# Calculated density of states at the Fermi level, maximum zone-centre phonon frequency without LO shift and shear modulus for crystals with the rock-salt structure

GPAW calculations at the PBEsol level gave the density of states at the Fermi level, maximum zone-centre phonon frequency without LO shift and shear modulus of the 11 crystals with the rock-salt structure listed here.

```
crystal,DOS at the Fermi level (states/eV per atom),"max. phonon at Γ, no LO shift (cm⁻¹)",shear modulus (GPa)
WC,0.556,422,179
ScP,0.126,323,67
NiO,0.865,329,52
ScSb,0.176,222,38
CdTe,0.496,86,23
CuO,0.712,381,44
HfC,0.149,455,192
ScN,0.025,312,169
ZrC,0.151,444,173
AlAs,0.397,195,36
TaC,0.320,565,227
```

The shear modulus is highest for TaC (227 GPa) and lowest for CdTe (23 GPa). As a rule, a higher shear modulus goes with a higher maximum zone-centre phonon frequency without LO shift in this table. Compare ScN and CuO: the shear modulus is 169 GPa against 44 GPa, the maximum zone-centre phonon frequency without LO shift 312 cm⁻¹ against 381 cm⁻¹, so ScN combines a higher shear modulus with a maximum zone-centre phonon frequency without LO shift that is lower. The shear modulus averages 193 GPa over the 4 crystals that contain carbon and 61 GPa over all others.